**Mean nearest-neighbour distance, elastic constant C44, elastic constant C12 and shear modulus, calculated for crystals of four elements**

This brief covers 10 crystals of four elements. Their mean nearest-neighbour distance, elastic constant C44, elastic constant C12 and shear modulus were calculated with SevenNet-0, run in SevenNet.

| crystal | structure | mean nearest-neighbour distance (Å) | C44 (GPa) | C12 (GPa) | shear modulus (GPa) |
|---|---|---|---|---|---|
| Mg2Hg3SeS4 | R3m | 2.5362 | 12 | 43 | 13.2 |
| Y2ScBiO6 | R3 | 2.1954 | 53 | 131 | 47.7 |
| AlTlAsP | P3m1 | 2.5087 | 14 | 44 | 19.2 |
| TaWMoN3 | R3 | 2.1975 | 63 | 250 | 93.7 |
| Ba2HfTiO6 | P4/mmm | 2.2044 | 99 | 93 | 98.0 |
| InCu2BTe4 | I-4 | 2.4440 | 17 | 45 | 12.9 |
| HfTiTaCo9 | P4mm | 2.5397 | 77 | 158 | 51.8 |
| ZrHfPb2O6 | P4/mmm | 2.2545 | 59 | 137 | 74.1 |
| LiSn2BiO6 | R3 | 2.1163 | 54 | 81 | 52.8 |
| Zn2In2CdO6 | R3m | 2.0709 | 31 | 123 | 34.9 |

- Values of elastic constant C12 range from 43 GPa for Mg2Hg3SeS4 to 250 GPa for TaWMoN3.
- As a tendency, a higher elastic constant C44 goes with a higher elastic constant C12.
- Ba2HfTiO6 and ZrHfPb2O6 run against this: Ba2HfTiO6 has the higher elastic constant C44 (99 GPa against 59 GPa), yet its elastic constant C12 is lower, 93 GPa against 137 GPa.